# Electron affinity and band gap of films with (001) faces: calculated values

The following table covers 7 films with (001) faces. The electron affinity and band gap given there were calculated in VASP with SCAN. All structures had first been relaxed with PBE, and the calculations were made on those.

\begin{tabular}{lrrrr}
\hline
crystal & crystal structure & film & electron affinity (eV) & band gap (eV) \\
\hline
ZrHfO4(001) & P2\_1/c & 10.8 Å & 2.8 & 4.027 \\
PbS(001) & rock salt & 15.0 Å & 3.5 & 1.075 \\
GeO2(001) & – & 7 Å, Ge at the surface & 6.7 & 0.826 \\
TaNO(001) & P2\_1/c & 10.3 Å & 5.1 & 2.119 \\
ZrO2(001) & I4\_1/amd & 13.5 Å & 2.6 & 3.574 \\
TlI(001) & rock salt & 14.2 Å & 2.9 & 2.795 \\
PbSe(001) & rock salt & 15.5 Å & 3.8 & 0.964 \\
\hline
\end{tabular}

The largest band gap belongs to ZrHfO4(001) (4.027 eV), and the smallest band gap to GeO2(001) (0.826 eV). There is a general tendency for the electron affinity to be smaller where the band gap is larger. For ZrHfO4(001) and ZrO2(001) the tendency is reversed. The band gap is 4.027 eV for ZrHfO4(001) and 3.574 eV for ZrO2(001), while the electron affinity is 2.8 eV and 2.6 eV, so that the electron affinity of ZrHfO4(001) is larger despite its larger band gap.